## Crystals that contain zirconium: formation energy, volume per atom and maximum atomic spin moment

For 11 crystals that contain zirconium, the formation energy, volume per atom and maximum atomic spin moment were calculated with PBE+U. The calculations were done in VASP. The table shows the results.

| crystal | formation energy (eV/atom) | volume per atom (Å³) | max. spin moment of an atom (μB) |
|---|---|---|---|
| Gd4ZrAl9In6 (R-3m) | -0.35 | 21.62 | 6.9 |
| Cs2ZrMn3F12 (R-3m) | -3.33 | 19.35 | 4.7 |
| RbZrNiF7 (Cmcm) | -3.40 | 15.10 | 1.9 |
| Rb2ZrMn3F12 (R-3m) | -3.30 | 19.03 | 4.7 |
| CsZrNiF7 (Cmcm) | -3.39 | 15.73 | 1.9 |
| EuZrSe3 (Pnma) | -1.89 | 26.06 | 6.7 |
| Ca4ZrMn3O12 (Amm2) | -2.72 | 11.76 | 3.2 |
| KZr2CoF11 (C2/m) | -3.64 | 15.78 | 2.8 |
| Li2Zr2MnF14 (C2/m) | -3.42 | 13.83 | 3.1 |
| NaZr2CoF11 (C2/m) | -3.65 | 14.74 | 2.8 |
| K2ZrMn3F12 (R-3m) | -3.29 | 18.76 | 4.7 |

In formation energy, Cs2ZrMn3F12 and CsZrNiF7 are very close, at -3.33 eV/atom and -3.39 eV/atom. In maximum atomic spin moment, they are far apart, at 4.7 μB and 1.9 μB. When the formation energy is higher, the maximum atomic spin moment is usually larger too. Comparing RbZrNiF7 and KZr2CoF11 shows an exception. The formation energy is higher for RbZrNiF7 (-3.40 eV/atom) than for KZr2CoF11 (-3.64 eV/atom). The maximum atomic spin moment, however, is smaller for RbZrNiF7 (1.9 μB) than for KZr2CoF11 (2.8 μB). Likewise, CsZrNiF7 and Li2Zr2MnF14 go against the tendency. The formation energy is higher for CsZrNiF7 (-3.39 eV/atom) than for Li2Zr2MnF14 (-3.42 eV/atom). The maximum atomic spin moment of CsZrNiF7 (1.9 μB) is nevertheless smaller than that of Li2Zr2MnF14 (3.1 μB). The mean maximum atomic spin moment differs between two groups. It is 3.3 μB for the 8 crystals that contain fluorine. It is 5.6 μB for the others.